For 11 crystals with the zinc-blende structure, the table gives the lattice parameters a as calculated with BLYP+D3(BJ) in VASP 6.6.1. The column of mean atomic mass comes from the formula, not from the calculations.

```
crystal,a (Å),mean atomic mass (u)
SnTe,7.17,123.16
CdTe,6.52,120.00
CaSe,6.47,59.52
HgSe,6.22,139.78
InAs,6.13,94.87
CuI,5.98,95.22
HgS,5.97,116.33
InP,5.91,72.90
MgO,4.54,20.15
GaN,4.54,41.87
BP,4.50,20.89
```

The lattice parameter a ranges from 4.50 Å for BP to 7.17 Å for SnTe. The crystals with a higher mean atomic mass mostly also have a larger lattice parameter a. One exception is HgS, whose mean atomic mass (116.33 u) is higher than that of CaSe (59.52 u) while its lattice parameter a (5.97 Å) is smaller than that of CaSe (6.47 Å).